We calculated the band gaps of 11 crystals of space group C2/m with HSEsol. The runs were done in VASP 6.6.1. The table shows the results. The structures come from an earlier relaxation with PBEsol. The mean atomic mass is not a calculated result. It follows from the formula.

| crystal | mean atomic mass (u) | band gap (eV) |
|---|---|---|
| LaTaO4 | 64 | 5.1 |
| RbAuI3 | 133 | 0.8 |
| CdN4 | 34 | 0.0 |
| ZrW2O8 | 53 | 4.3 |
| BaGeP2O8 | 33 | 6.4 |
| Sr2TaAlO6 | 48 | 5.1 |
| Y2ScAlN4 | 38 | 1.2 |
| NbCoO4 | 36 | 3.2 |
| BaSnP2O8 | 37 | 5.7 |
| Ti3GeO8 | 29 | 2.9 |
| ZrMo2O8 | 37 | 4.1 |

In this table, the band gap does not follow the mean atomic mass in any clear way. The mean band gap is 4.6 eV for the crystals that contain oxygen. There are 8 of them. The mean for all other crystals is 0.7 eV.